Calculated values (rVV10, the unnamed code) of the change in volume per atom and distance to the site's neighbours are listed for 13 lead-doped crystals that contain tellurium.

```
crystal      crystal structure                                                                defect  change in volume (%)  mean distance to neighbours (Å)
MoTe2                 P6_3/mmc                                            Pb-doped, cell of 24 atoms                  4.48                           3.0682
Sb2TeSe2                   R3m                                            Pb-doped, cell of 35 atoms                  0.52                           3.0933
Ga2GeSb2Te7               P3m1                                            Pb-doped, cell of 48 atoms                  1.72                           3.1807
GaGe2SbTe5                P3m1                                            Pb-doped, cell of 36 atoms                  0.21                           3.2229
GeSb4Te7                 P-3m1                                            Pb-doped, cell of 48 atoms                 −0.13                           3.2347
Sn2Sb2Te4S               P-3m1                                            Pb-doped, cell of 36 atoms                 −0.08                           3.2380
GeBi2Te4                   R3m  Pb-doped, −1.5% biaxial strain in the (0001) plane, cell of 28 atoms                  0.02                           3.2444
Bi3Te2S                  P-3m1                                            Pb-doped, cell of 36 atoms                 −0.05                           3.2511
SnSb4Te7                 P-3m1                                            Pb-doped, cell of 36 atoms                  0.19                           3.2647
GeBiTe3                  P-31m                                            Pb-doped, cell of 30 atoms                 −0.55                           3.2678
GeBi4Te7                 P-3m1                                            Pb-doped, cell of 36 atoms                 −0.16                           3.2721
SiBi4Te7                 P-3m1                                            Pb-doped, cell of 48 atoms                 −0.21                           3.2726
BiSbTe3                    R3m                                            Pb-doped, cell of 35 atoms                 −0.48                           3.2731
```

In most cases, the crystal with the larger distance to the site's neighbours has the smaller change in volume per atom. Counterexample: Pb-doped SnSb4Te7 and Pb-doped GeSb4Te7. Distance to the site's neighbours: 3.2647 Å and 3.2347 Å. Change in volume per atom: 0.19 % and −0.13 %. So Pb-doped SnSb4Te7 has the larger distance to the site's neighbours and yet the larger change in volume per atom. The change in volume per atom is largest for Pb-doped MoTe2 (4.48 %) and smallest for Pb-doped GeBiTe3 (−0.55 %).